### Calculated values of effective electron mass and minimum direct gap for crystals of three elements

In the table that follows, 14 crystals of three elements are listed together with their effective electron mass and minimum direct gap. These values were not measured but calculated, with BLYP in SIESTA 5.4.2. The atomic positions and cells had been relaxed with PBEsol before the present calculations were made.

| crystal | electron mass (mₑ) | minimum direct gap (eV) |
|---|---|---|
| GeSn3O8 (Pmmm) | 0.16 | 0.52 |
| Ge3Sn3N8 (Pm) | 0.17 | 0.81 |
| MgPb6Se7 (R-3m) | 0.22 | 0.55 |
| HfSn3O8 (Pmmm) | 0.25 | 1.43 |
| AlInO3 (R32) | 0.28 | 2.92 |
| HfSnO4 (P-4m2) | 0.30 | 2.01 |
| Si4SnC5 (I-4m2) | 0.31 | 1.50 |
| Na5Br2Cl3 (C2/m) | 0.36 | 4.82 |
| ScInO3 (R32) | 0.37 | 3.22 |
| MgSiO3 (R-3) | 0.40 | 6.38 |
| Mg2SiO4 (P-3m1) | 0.41 | 4.95 |
| ScInO3 (R3c) | 0.42 | 2.99 |
| ZrTiO4 (P2/c) | 0.69 | 2.85 |
| Sc2Cl3F3 (P-6m2) | 1.54 | 2.10 |

The values of the effective electron mass spanned the range between GeSn3O8, with 0.16 mₑ, and Sc2Cl3F3, with 1.54 mₑ. As a tendency, the effective electron mass increased along with the minimum direct gap across the table.

One exception was Na5Br2Cl3: its minimum direct gap was larger than that of Sc2Cl3F3 (4.82 eV against 2.10 eV), yet its effective electron mass, 0.36 mₑ, was smaller than the 1.54 mₑ of Sc2Cl3F3. For the 3 crystals that contain scandium, the mean effective electron mass was 0.78 mₑ. For the rest of the table it was 0.32 mₑ.